### Crystals that contain tellurium and their minimum direct gaps

The table below lists the minimum direct gaps of 13 crystals that contain tellurium, calculated with WC in Quantum ESPRESSO. The structures used here come from an earlier relaxation with r2SCAN, a different method. Mean atomic masses were taken from the formulas, not from the calculations.

\begin{tabular}{lrrr}
\hline
crystal & structure & minimum direct gap (eV) & mean atomic mass (u) \\
\hline
Cs2TeCl6 & Fm-3m & 2.82 & 67.3 \\
Ga2TeSeS & Cc & 1.82 & 75.6 \\
Al2CuAgTe4 & I-4 & 0.99 & 92.0 \\
Sb2TeSeS & Cc & 0.97 & 96.4 \\
ZnTe & P6\_3mc & 1.12 & 96.5 \\
MgZn2CdTe4 & Cm & 1.12 & 97.2 \\
ZnCdTe2 & P3m1 & 0.60 & 108.2 \\
BaTiTe3 & P3m1 & 0.36 & 113.6 \\
Cd5Te4Se & I-4m2 & 0.44 & 115.1 \\
GeBi2Te2S2 & Cm & 0.31 & 115.7 \\
SnPb4TeS4 & R3m & 0.22 & 120.3 \\
Pb8TeSe7 & C2/m & 0.24 & 146.1 \\
Pb3Te2Se & P-3m1 & 0.57 & 159.3 \\
\hline
\end{tabular}

- Among these crystals, SnPb4TeS4 has the smallest minimum direct gap (0.22 eV) and Cs2TeCl6 the largest (2.82 eV).
- Compare the mean atomic mass and minimum direct gap columns: a higher mean atomic mass tends to go with a smaller minimum direct gap.
- An exception is Pb3Te2Se: its mean atomic mass is higher than that of GeBi2Te2S2 (159.3 u against 115.7 u), yet its minimum direct gap is larger (0.57 eV against 0.31 eV).
- The 3 crystals that contain lead have a mean minimum direct gap of 0.34 eV, the others one of 1.05 eV.